# Calculated volume per atom and density for crystals of three elements

For 10 crystals of three elements, the table gives the volume per atom and density as calculated with MACE-MPA-0 in MACE 0.3.16. The mean atomic mass is not a calculated result but follows from the formula.

| crystal | structure | mean atomic mass (u) | volume per atom (Å³) | density (g/cm³) |
|---|---|---|---|---|
| Na6BiSb | P-6m2 | 58.59 | 30.4 | 3.198 |
| Si2GeC | P-4m2 | 35.20 | 14.9 | 3.934 |
| Sc3GaN4 | Pmmm | 32.58 | 11.1 | 4.884 |
| Ba4MgO5 | I4/m | 65.36 | 19.5 | 5.566 |
| In2BiP | P3m1 | 117.40 | 32.6 | 5.982 |
| LaNi2Si | R-3m | 71.10 | 17.6 | 6.701 |
| Gd3SbC | Pm-3m | 121.10 | 24.3 | 8.274 |
| TaNb2N3 | Immm | 68.13 | 11.2 | 10.111 |
| HfNbC2 | Fd-3m | 73.85 | 11.9 | 10.297 |
| TiCu2Au | P4/mmm | 92.98 | 14.6 | 10.560 |

On the whole, the density is higher where the mean atomic mass is higher. In2BiP goes against this: its mean atomic mass is higher than that of TaNb2N3 (117.40 u against 68.13 u), yet its density is lower (5.982 g/cm³ against 10.111 g/cm³). Although the atoms of In2BiP are heavier, its volume per atom of 32.6 Å³ against 11.2 Å³ for TaNb2N3 more than makes up for it, so In2BiP is the less dense of the two. The highest density belongs to TiCu2Au at 10.560 g/cm³, the lowest density to Na6BiSb at 3.198 g/cm³.